The values of volume per atom and density in the table come from PBE calculations in the unnamed plane-wave code on 7 crystals of space group R-3m that contain cobalt.

```
crystal  volume per atom (Å³)  density (g/cm³)
CoH4                      5.6              3.8
CoC                       8.0              7.4
CoPdO2                   10.6              7.8
Co                       10.7              9.1
Fe2Co3                   11.4              8.4
Co7W6                    12.8             15.1
CoSn                     16.5              8.9
```

- CoSn shows the largest volume per atom in the table (16.5 Å³), while CoH4 shows the smallest (5.6 Å³).
- Crystals with a larger volume per atom mostly have a higher density as well.
- An exception is Fe2Co3, whose volume per atom of 11.4 Å³ is larger than that of Co (10.7 Å³), while its density, 8.4 g/cm³, is lower than that of Co, 9.1 g/cm³.
- For every crystal, density is the ratio of mean atomic mass to volume per atom. A factor of 1.6605 converts u per Å³ into g/cm³.